## Computed values of density, minimum direct gap and lattice parameter a, crystals of the CsCl type

We ran TPSS calculations in VASP 6.6.1 for 9 crystals of the CsCl type. The table gives the resulting density, minimum direct gap and lattice parameter a for each of them.

| crystal | density (g/cm³) | minimum direct gap (eV) | a (Å) |
|---|---|---|---|
| CsBr | 4.20 | 4.64 | 4.3821 |
| InBr | 5.30 | 0.91 | 3.9366 |
| RbI | 3.89 | 3.92 | 4.4931 |
| NaI | 3.75 | 2.96 | 4.0495 |
| TlBr | 7.41 | 1.94 | 3.9940 |
| InI | 5.52 | 1.13 | 4.1730 |
| RbBr | 3.71 | 4.45 | 4.1971 |
| CsI | 4.25 | 4.12 | 4.6650 |
| TlI | 7.27 | 2.09 | 4.2302 |

In most cases, the crystal with the larger minimum direct gap also has the larger lattice parameter a. This does not hold for CsBr and CsI. The minimum direct gap of CsBr is larger (4.64 eV against 4.12 eV), but its lattice parameter a of 4.3821 Å is smaller than the 4.6650 Å of CsI.